We look at 13 crystals that contain oxygen in this table. The columns hold the mean nearest-neighbour distance and formation energy. Every value was calculated with SevenNet using SevenNet-l3i5.

| crystal | mean nearest-neighbour distance (Å) | formation energy (eV/atom) |
|---|---|---|
| GaInCd2O5 (P6_3/mmc) | 2.105 | -1.3742 |
| ZrSi3O8 (Fmm2) | 1.652 | -2.8603 |
| LaScAlInO6 (I-4) | 2.017 | -2.7769 |
| ZrHf2TiO8 (P-42m) | 1.998 | -3.3337 |
| K2TaSbO6 (Fm-3m) | 2.170 | -2.1192 |
| CaIrS2O (Cmcm) | 2.282 | -0.9979 |
| LuScAl2O6 (P3m1) | 1.911 | -3.1071 |
| SrGa2Ge2O8 (P-3) | 1.828 | -2.0016 |
| Al3GaCu4O8 (C2/m) | 1.893 | -1.8897 |
| SrHfPb2O6 (Fm-3m) | 2.295 | -1.6725 |
| BaCu2O2 (I4_1/amd) | 2.011 | -1.3439 |
| SrHfO3 (I4/mcm) | 2.196 | -3.3924 |
| PbAs2O6 (P-31m) | 1.952 | -1.2754 |

For SrHfPb2O6 the mean nearest-neighbour distance is 2.295 Å. No crystal in the table goes above that. For ZrSi3O8 it is 1.652 Å, and none goes below. Now compare formation energy and mean nearest-neighbour distance. In this table there is no clear relation between them.